**Crystals of space group P3m1: mean nearest-neighbour distance and formation energy**

Listed below are the mean nearest-neighbour distance and formation energy of 8 crystals of space group P3m1, as calculated with PET-MAD-S 1.6 in UPET. Mean atomic masses are derived from the formulas and do not come from the calculations.

```
crystal,mean nearest-neighbour distance (Å),formation energy (eV/atom),mean atomic mass (u)
ScB3N4,1.62,-0.8599,16.68
SiC3,1.65,0.4001,16.03
Al3Ga2In3N8,1.96,-0.7329,42.31
AlGaBP3,2.17,-0.3419,33.41
AlGa2BAs4,2.31,-0.2358,59.62
AlSb2AsP2,2.51,-0.0747,67.90
MgZnTeSe,2.59,-0.9063,74.06
HgPbTeS,2.77,-0.2358,141.86
```

Sorting the entries by formation energy does not put them in any recognisable order of mean atomic mass. Of all entries, SiC3 has the highest formation energy (0.4001 eV/atom) and MgZnTeSe the lowest (-0.9063 eV/atom).